# Selenium-doped crystals, calculated change in volume per atom, density of states near the Fermi level and distance to the site's neighbours

The table lists change in volume per atom, density of states near the Fermi level and distance to the site's neighbours for 15 selenium-doped crystals, calculated with HSE06 in the unnamed plane-wave code.

```
crystal	crystal structure	defect	change in volume (%)	DOS within 0.4 eV of the Fermi level (states/eV per atom)	mean distance to neighbours (Å)
In7Sb2As5	C2/m	Se-doped, cell of 28 atoms	-0.954	0.390	2.90
GaTe	rock salt	Se-doped, cell of 32 atoms	-1.135	0.344	2.83
ZrTe	WC type	Se-doped, cell of 36 atoms	-0.882	0.144	2.82
Zr5Te4	I4/m	Se-doped, cell of 27 atoms	-0.995	0.524	2.81
PdTe	NiAs type	Se-doped, cell of 32 atoms	-0.901	0.405	2.75
AuSnSb	P2_13	Se-doped, cell of 24 atoms	-0.570	0.296	2.74
La2CuO4	I4/mmm	Se-doped, cell of 35 atoms	4.404	0.236	2.73
ScS	rock salt	Se-doped, cell of 32 atoms	1.023	0.444	2.72
In8As5N3	I-4m2	Se-doped, cell of 32 atoms	0.468	0.074	2.70
Nb4O5	P4_2/nmc	Se-doped, cell of 36 atoms	3.500	0.181	2.43
Cu2GeS3	Imm2	Se-doped, cell of 30 atoms	1.090	0.015	2.39
Ti2InN	P6_3/mmc	Se-doped, cell of 32 atoms	4.914	0.383	2.36
Ti2N	I4_1/amd	Se-doped, cell of 30 atoms	5.090	0.338	2.32
Ti2AlN	P6_3/mmc	Se-doped, cell of 32 atoms	4.480	0.343	2.31
MnB2	P6/mmm	Se-doped, cell of 24 atoms	15.666	0.184	2.01
```

A smaller change in volume per atom is mostly found in crystals whose distance to the site's neighbours is larger. The trend fails for Se-doped La2CuO4 against Se-doped In8As5N3. Distance to the site's neighbours: 2.73 Å and 2.70 Å. Change in volume per atom: 4.404 % and 0.468 %. So Se-doped La2CuO4 has the larger distance to the site's neighbours, yet its change in volume per atom is larger. The largest distance to the site's neighbours belongs to Se-doped In7Sb2As5 (2.90 Å), the smallest to Se-doped MnB2 (2.01 Å).